Table of Fermi velocity and density of states near the Fermi level for crystals that contain nickel

For 9 crystals that contain nickel, we calculated the Fermi velocity and density of states near the Fermi level with WC in FLEUR, and the results are listed in the table. The structures used here had already been relaxed with another method, LDA. The mean atomic mass follows from the formula of each crystal and was not calculated.

```
crystal   structure  mean Fermi velocity (×10⁵ m/s)  DOS within 0.2 eV of the Fermi level (states/eV per atom)  mean atomic mass (u)
In2CoNi      P4/mmm                           4.671                                                        0.6                 86.82
TaMnAlNi      F-43m                           2.984                                                        0.7                 80.39
TaAl2Ni       I-4m2                           3.171                                                        0.8                 73.40
MnNi2     CdI2 type                           2.656                                                        1.6                 57.44
Fe2CoNi      P4/mmm                           2.363                                                        1.4                 57.33
FeNi           R-3m                           3.345                                                        1.1                 57.27
MnNi           R-3m                           2.932                                                        1.6                 56.82
Fe2Ni        I4/mmm                           3.380                                                        0.8                 56.79
NiSi2      fluorite                           6.524                                                        0.3                 38.29
```

Of all the crystals listed, NiSi2 has the highest Fermi velocity (6.524 ×10⁵ m/s) and Fe2CoNi the lowest (2.363 ×10⁵ m/s). In most cases, going to a crystal with a higher density of states near the Fermi level brings a lower Fermi velocity. FeNi and TaMnAlNi run against this: FeNi has the higher density of states near the Fermi level (1.1 states/eV per atom against 0.7 states/eV per atom), yet its Fermi velocity is higher (3.345 ×10⁵ m/s against 2.984 ×10⁵ m/s).